In this section we compare 7 crystals with the rock-salt structure. With PBE+rVV10L in VASP, we calculate their volume per atom, density and minimum direct gap, which the table lists. We obtain the mean atomic mass from the formula, not from the calculations.

| crystal | volume per atom (Å³) | mean atomic mass (u) | density (g/cm³) | minimum direct gap (eV) |
|---|---|---|---|---|
| AlN | 8.386 | 20.49 | 4.06 | 5.4 |
| MgO | 9.484 | 20.15 | 3.53 | 4.5 |
| CaTe | 32.074 | 83.84 | 4.34 | 2.6 |
| SrTe | 37.237 | 107.61 | 4.80 | 2.4 |
| BaTe | 43.555 | 132.47 | 5.05 | 1.9 |
| PbTe | 34.548 | 167.40 | 8.05 | 0.7 |
| PbSe | 29.426 | 143.09 | 8.07 | 0.3 |

At 8.07 g/cm³, the density of PbSe is the highest density in the table. The lowest density belongs to MgO, with 3.53 g/cm³. Most crystals follow one pattern here: the higher the mean atomic mass, the higher the density. Compared with PbSe, PbTe goes against the trend. It has a higher mean atomic mass, 167.40 u instead of 143.09 u, and still its density of 8.05 g/cm³ is lower than the 8.07 g/cm³ of PbSe. Here only one element changes, each time to the one below it in the same group, and the density grows every time (CaTe 4.34 g/cm³, SrTe 4.80 g/cm³, BaTe 5.05 g/cm³).